### Computed elastic constant C11 and Young's modulus for crystals that contain strontium

For 11 crystals that contain strontium, we calculated the elastic constant C11 and Young's modulus with PET-OMAD-S, using UPET 0.3.1, and the results are collected in the table below.

| crystal | structure | C11 (GPa) | Young's modulus (GPa) |
|---|---|---|---|
| BaSrZr2O6 | P4/mmm | 314.3 | 224.6 |
| SrAuO2 | P4/mmm | 258.2 | 117.6 |
| Sr2HN | R-3m | 105.5 | 105.0 |
| SrAl2As2 | P6_3/mmc | 110.6 | 96.2 |
| BaSrSi4 | I-4m2 | 73.2 | 79.4 |
| SrMgSe2 | P4/mmm | 92.7 | 77.8 |
| SrHCl | P6_3/mmc | 98.4 | 76.8 |
| SrAl2Bi2 | P6_3/mmc | 70.0 | 58.1 |
| SrAgTeF | P4/nmm | 90.8 | 55.6 |
| Sr2PI | R-3m | 59.5 | 45.0 |
| KSr2AsI2 | P-6m2 | 36.8 | 31.1 |

In general, the elastic constant C11 is higher where the Young's modulus is higher, although the trend is not strict. The trend does not hold for BaSrSi4 and SrHCl. Although the Young's modulus of BaSrSi4, 79.4 GPa, is higher than that of SrHCl, 76.8 GPa, its elastic constant C11 is lower, at 73.2 GPa against 98.4 GPa. The highest elastic constant C11 in the table belongs to BaSrZr2O6 (314.3 GPa), and the lowest belongs to KSr2AsI2 (36.8 GPa).